### Table: maximum gap near the Fermi level, distance to the site's neighbours and change in volume per atom for point defects in crystals that contain tin

For 13 point defects in crystals that contain tin we calculated the maximum gap near the Fermi level, distance to the site's neighbours and change in volume per atom with r2SCAN in the unnamed plane-wave code, and the results are in the table below.

```
crystal      crystal structure                      defect  max. gap near the Fermi level (eV)  mean distance to neighbours (Å)  change in volume (%)
Ge2SnO6                   C2/c   V-doped, cell of 36 atoms                                1.88                           1.9601                -1.054
CaSnO3                     R-3  Bi-doped, cell of 40 atoms                                1.68                           2.2401                 1.601
SnO2                      Pa-3  Ge-doped, cell of 48 atoms                                1.54                           1.9487                -1.447
SrSnO3                    Imma   V-doped, cell of 30 atoms                                1.50                           1.9596                -2.132
SnS2                     Fd-3m                    12.5% Si                                1.32                           2.3567                -3.001
BeSnAs2                  I-42d                      10% In                                1.00                           2.6210                -0.152
Sn2Pb4Te5Se               P3m1  Ge-doped, cell of 36 atoms                                0.84                           3.1763                -0.410
SnS                       Pnma  Zr-doped, cell of 32 atoms                                0.75                           2.5057                -1.586
Cu2ZnSnS4                  I-4                    12.5% Si                                0.58                           2.1707                -1.217
Si7Sn                       R3                    12.5% Al                                0.26                           2.4970                -0.420
Cu2HgSnSe4               I-42m  Bi-doped, cell of 40 atoms                                0.23                           2.7917                 1.004
Cu2ZnSnSe4                 I-4  Mg-doped, cell of 40 atoms                                0.23                           2.5560                -0.661
SiSn                  wurtzite   P-doped, cell of 36 atoms                                0.22                           2.6316                 0.160
```

In terms of distance to the site's neighbours, Ge-doped SnO2 sits at the low end with 1.9487 Å and Ge-doped Sn2Pb4Te5Se at the high end with 3.1763 Å. There is a rough trend that the distance to the site's neighbours is smaller where the maximum gap near the Fermi level is larger. Ge-doped Sn2Pb4Te5Se and Mg-doped Cu2ZnSnSe4 go the other way. Although the maximum gap near the Fermi level of Ge-doped Sn2Pb4Te5Se (0.84 eV) is larger than that of Mg-doped Cu2ZnSnSe4 (0.23 eV), the distance to the site's neighbours of Ge-doped Sn2Pb4Te5Se (3.1763 Å) is larger than that of Mg-doped Cu2ZnSnSe4 (2.5560 Å). Crystals that contain oxygen (4 of them) have a mean distance to the site's neighbours of 2.0271 Å, compared with 2.5896 Å for the others.